### Crystals of space group Imm2 that contain tellurium: density and lattice parameter a

This report covers 8 crystals of space group Imm2 that contain tellurium. Their density and lattice parameter a were obtained from PET-OMat-S+D3(BJ) calculations carried out with UPET. The mean atomic mass is not a calculated property here. It is taken straight from the composition given by the formula.

```
crystal     mean atomic mass (u)  density (g/cm³)   a (Å)
Zn5TeSeS3                   63.0             4.82  3.9555
MgZn2Te2Se                  81.5             4.91  4.2584
Cd5TeSeS3                   86.5             5.20  4.2881
ZnCd2Te2S                   96.2             5.50  4.3031
ZnHg2TeS2                  109.7             6.89  4.2260
Cd3Te2Se                   111.9             5.70  4.5217
Mg2Hg3Te5                  128.8             6.25  4.6217
Hg5TeSeS3                  130.6             7.64  4.3233
```

The largest lattice parameter a belongs to Mg2Hg3Te5 (4.6217 Å), the smallest lattice parameter a to Zn5TeSeS3 (3.9555 Å). If you compare two crystals from the table, the one with the higher mean atomic mass usually also has the larger lattice parameter a. The tendency does not hold for ZnHg2TeS2 and Cd5TeSeS3. The mean atomic mass of ZnHg2TeS2 is higher, 109.7 u compared with 86.5 u, but its lattice parameter a, 4.2260 Å, is smaller than that of Cd5TeSeS3, 4.2881 Å. The mean lattice parameter a is 4.1857 Å among the 4 crystals that contain zinc and 4.4387 Å among the rest. In Zn5TeSeS3 3.9555 Å, Cd5TeSeS3 4.2881 Å, Hg5TeSeS3 4.3233 Å a single element steps down its group while the rest stays the same. The lattice parameter a rises steadily along this series.